For 7 crystals of four elements, the table gives the effective electron mass and band gap as rSCAN calculations in VASP yield them. All calculations start from structures that PBEsol had already relaxed. We derive the mean atomic mass from the formula rather than from the calculations. These calculations leave open whether every crystal listed here can be made. Some exist only on paper.

| crystal | structure | electron mass (mₑ) | band gap (eV) | mean atomic mass (u) |
|---|---|---|---|---|
| Li2TaNbO6 | C2 | 1.8 | 4.2 | 38.4 |
| ZrHf2Pb3O9 | Amm2 | 0.3 | 3.1 | 80.9 |
| Ba2TiSnO6 | Amm2 | 0.5 | 2.8 | 53.7 |
| Ba3HfSn2O9 | P4/mmm | 0.3 | 2.3 | 64.8 |
| Al2InAsP2 | P3m1 | 0.3 | 1.0 | 50.9 |
| AgBi2S3Cl | P2_1/m | 0.3 | 0.9 | 93.9 |
| AlIn2Sb2P | I-4m2 | 0.1 | 0.6 | 88.5 |

- The table shows a tendency for the band gap to increase along with the effective electron mass.
- Compare Ba2TiSnO6 with ZrHf2Pb3O9: the effective electron mass of Ba2TiSnO6, 0.5 mₑ, exceeds that of ZrHf2Pb3O9, 0.3 mₑ, yet the band gap of Ba2TiSnO6, 2.8 eV, is smaller than the 3.1 eV of ZrHf2Pb3O9.
- Li2TaNbO6 has the largest band gap in the table, 4.2 eV, and AlIn2Sb2P the smallest, 0.6 eV.